### Crystals of space group F-43m that contain tin, calculated density of states near the Fermi level, Fermi velocity and mean nearest-neighbour distance

The table lists density of states near the Fermi level, Fermi velocity and mean nearest-neighbour distance for 9 crystals of space group F-43m that contain tin, calculated with revPBE in GPAW.

```
crystal,DOS within 0.2 eV of the Fermi level (states/eV per atom),mean Fermi velocity (×10⁵ m/s),mean nearest-neighbour distance (Å)
Cu2AgSn,0.232,11.40,2.80
LiMgPtSn,0.280,9.50,2.83
CuAuPtSn,0.416,8.52,2.82
InAuPtSn,0.516,8.61,2.99
Ni2CuSn,0.593,5.85,2.61
Ni2AgSn,0.649,5.51,2.71
Ni2AuSn,0.655,5.58,2.72
Ni2PdSn,0.700,4.90,2.67
CoNi2Sn,1.467,2.14,2.59
```

The largest mean nearest-neighbour distance belongs to InAuPtSn, at 2.99 Å. The smallest mean nearest-neighbour distance belongs to CoNi2Sn, at 2.59 Å. Where the Fermi velocity is higher, the mean nearest-neighbour distance is mostly larger as well. Compared with InAuPtSn, Cu2AgSn has the higher Fermi velocity (11.40 ×10⁵ m/s against 8.61 ×10⁵ m/s), yet its mean nearest-neighbour distance of 2.80 Å is smaller than the 2.99 Å of InAuPtSn. The series Ni2CuSn 2.61 Å, Ni2AgSn 2.71 Å, Ni2AuSn 2.72 Å changes one element down a group, and the mean nearest-neighbour distance grows with each step.